This table gives calculated values of the effective electron mass and band gap for 7 crystals of four elements, obtained with LDA in PySCF 2.15.1. The structures were not relaxed with the method used here but were obtained earlier with r2SCAN. The mean atomic mass is not a calculated result. It follows directly from the chemical formula.

```
crystal,electron mass (mₑ),band gap (eV),mean atomic mass (u)
Pb4TeSeS2 (Fmm2),0.124,0.41,137
CsKSn2P2 (P3m1),0.145,0.54,79
Cs2AgBiBr6 (Fm-3m),0.267,1.00,106
Ag6AsPS6 (R3),0.439,1.01,68
AlCdS2Cl (P2/m),0.228,1.04,48
KYSn2O6 (Fm-3m),0.191,1.21,46
BaSrZr2O6 (I-42m),0.664,3.33,50
```

The effective electron mass is largest for BaSrZr2O6 (0.664 mₑ) and smallest for Pb4TeSeS2 (0.124 mₑ). With some exceptions, the crystals with larger band gaps are also those with larger effective electron masses. The tendency does not hold for KYSn2O6 and Cs2AgBiBr6. The band gap of KYSn2O6, 1.21 eV, is larger than that of Cs2AgBiBr6, 1.00 eV, but its effective electron mass, 0.191 mₑ, is smaller than the 0.267 mₑ of Cs2AgBiBr6.